Using ABINIT with PBE, the density of states near the Fermi level, density and volume per atom were calculated for 8 crystals that contain tungsten, and the table below gives the values.

| crystal | structure | DOS within 0.2 eV of the Fermi level (states/eV per atom) | density (g/cm³) | volume per atom (Å³) |
|---|---|---|---|---|
| WMo | CsCl type | 0.5 | 14.6 | 15.97 |
| TaW3N4 | P-3m1 | 0.3 | 15.7 | 10.41 |
| TaW3 | Ama2 | 0.6 | 18.0 | 16.88 |
| TiW3 | Ama2 | 0.9 | 15.2 | 16.36 |
| HfAlWC | R3m | 0.5 | 11.1 | 15.02 |
| Rb2WCl6 | Fm-3m | 1.3 | 3.5 | 29.67 |
| NbW | CsCl type | 0.6 | 13.5 | 17.02 |
| Ta2W3N5 | P-6m2 | 0.4 | 15.4 | 10.58 |

With 1.3 states/eV per atom, Rb2WCl6 shows the highest density of states near the Fermi level of the set, whereas TaW3N4, at 0.3 states/eV per atom, shows the lowest density of states near the Fermi level. In most cases, a crystal with a larger volume per atom also has a higher density of states near the Fermi level. Against this trend, NbW has a larger volume per atom than TiW3 (17.02 Å³ and 16.36 Å³), but a density of states near the Fermi level that is lower, 0.6 states/eV per atom as opposed to 0.9 states/eV per atom. A mean density of states near the Fermi level of 0.4 states/eV per atom is found for the 3 crystals that contain tantalum, compared with 0.8 states/eV per atom for the others.

With PBE, calculated volumes are usually a little too large, and the densities correspondingly a little too low.